### Calculated values of minimum direct gaps for crystals that contain aluminium

The table below lists the minimum direct gaps of 7 crystals that contain aluminium, which I calculated with RPBE in GPAW 26.7.0. The crystal structures had been relaxed with r2SCAN before these calculations. The column with the mean atomic mass is determined by the formula of each crystal rather than by the calculations.

<table>
<tr><th>crystal</th><th>minimum direct gap (eV)</th><th>mean atomic mass (u)</th></tr>
<tr><td>AlGa2SbAs2 (Pm)</td><td>0.35</td><td>73</td></tr>
<tr><td>Al2GaAs3 (Imm2)</td><td>1.58</td><td>58</td></tr>
<tr><td>AlGaIn2S6 (P-6m2)</td><td>0.44</td><td>52</td></tr>
<tr><td>LuAlO3 (Cm)</td><td>2.43</td><td>50</td></tr>
<tr><td>BaSr3Nb2Al2O12 (I4mm)</td><td>0.52</td><td>42</td></tr>
<tr><td>AlGa3O6 (R3)</td><td>3.74</td><td>33</td></tr>
<tr><td>Al2O3 (R-3c)</td><td>6.37</td><td>20</td></tr>
</table>

The smallest minimum direct gap in this set is that of AlGa2SbAs2 (0.35 eV), and the largest is that of Al2O3 (6.37 eV). Looking at the minimum direct gaps and mean atomic masses together, a larger minimum direct gap is mostly accompanied by a lower mean atomic mass.

This does not hold for Al2GaAs3 and AlGaIn2S6. Although the minimum direct gap of Al2GaAs3 is larger (1.58 eV compared with 0.44 eV), its mean atomic mass of 58 u is higher than the 52 u of AlGaIn2S6. Averaged over the 4 crystals that contain oxygen, the minimum direct gap is 3.27 eV. For the remaining crystals, the mean is 0.79 eV.